# Calculated minimum direct gaps for crystals of space group Imm2

Below are the minimum direct gaps for 10 crystals of space group Imm2, calculated with r2SCAN+rVV10 as implemented in VASP. These calculations start from structures that had already been relaxed with PBE. The mean atomic mass does not depend on the calculations at all, as it is fixed by the formula.

```json
[
  {"crystal": "Cd2HgTe3", "minimum direct gap (eV)": 0.4, "mean atomic mass (u)": 134.7},
  {"crystal": "Zn2HgTe3", "minimum direct gap (eV)": 0.7, "mean atomic mass (u)": 119.0},
  {"crystal": "In2Se3", "minimum direct gap (eV)": 0.6, "mean atomic mass (u)": 93.3},
  {"crystal": "Ga3SbAs2", "minimum direct gap (eV)": 0.1, "mean atomic mass (u)": 80.1},
  {"crystal": "Ga3SbAsP", "minimum direct gap (eV)": 0.4, "mean atomic mass (u)": 72.8},
  {"crystal": "ScSbTeS2", "minimum direct gap (eV)": 0.8, "mean atomic mass (u)": 71.7},
  {"crystal": "YGaInN3", "minimum direct gap (eV)": 1.0, "mean atomic mass (u)": 52.6},
  {"crystal": "Al3SbAsP", "minimum direct gap (eV)": 1.5, "mean atomic mass (u)": 51.4},
  {"crystal": "Na4P3Br3", "minimum direct gap (eV)": 2.0, "mean atomic mass (u)": 42.5},
  {"crystal": "ScAlGaN3", "minimum direct gap (eV)": 2.5, "mean atomic mass (u)": 30.6}
]
```

Looking at the minimum direct gap, the extremes are ScAlGaN3 at 2.5 eV and Ga3SbAs2 at 0.1 eV. The mean atomic mass and the minimum direct gap broadly run against each other here: where the first is higher, the second is usually smaller. This does not hold for Zn2HgTe3 and Ga3SbAsP: the mean atomic mass of Zn2HgTe3 is higher (119.0 u compared with 72.8 u), but its minimum direct gap is larger, 0.7 eV against 0.4 eV.